For 16 crystals that contain antimony, minimum direct gaps were computed with HSE06, using VASP 6.6.1, and are collected below. Before these calculations, all crystal structures had been relaxed with r2SCAN. The column for mean atomic mass is fixed by each formula and was not calculated.

| crystal | minimum direct gap (eV) | mean atomic mass (u) |
|---|---|---|
| AlHgSbS (R3m) | 0.427 | 95 |
| Al3BiSbAs (P3m1) | 0.522 | 81 |
| Y4Sb2Se3 (P-43m) | 0.537 | 93 |
| AlIn4Sb5 (I-4m2) | 0.612 | 110 |
| In4SbAsP2 (I-42m) | 0.615 | 90 |
| Al2GaIn2Sb5 (R3m) | 0.618 | 96 |
| In3SbP2 (I-4m2) | 0.627 | 88 |
| AlGa4InSb6 (Cm) | 0.659 | 96 |
| Al2InSbP2 (Imm2) | 0.868 | 59 |
| B3SbP2 (Cmc2_1) | 1.258 | 36 |
| NaCu2SbS4 (I-42m) | 1.416 | 50 |
| Al4SbAsP2 (R3m) | 1.446 | 46 |
| Al2Ga2SbAs2P (Aem2) | 1.561 | 62 |
| Cs2Mg2SbP (P4mm) | 1.647 | 78 |
| Li3SbS3 (R-3) | 3.047 | 34 |
| TaBi2SbO8 (P2/c) | 3.985 | 71 |

On the whole, mean atomic mass and minimum direct gap move in opposite directions. Where the mean atomic mass is higher, the minimum direct gap is mostly smaller. An exception is AlGa4InSb6 against Al3BiSbAs. Its mean atomic mass is higher (96 u against 81 u), yet its minimum direct gap is larger (0.659 eV against 0.522 eV). Range of minimum direct gap: from 0.427 eV for AlHgSbS up to 3.985 eV for TaBi2SbO8.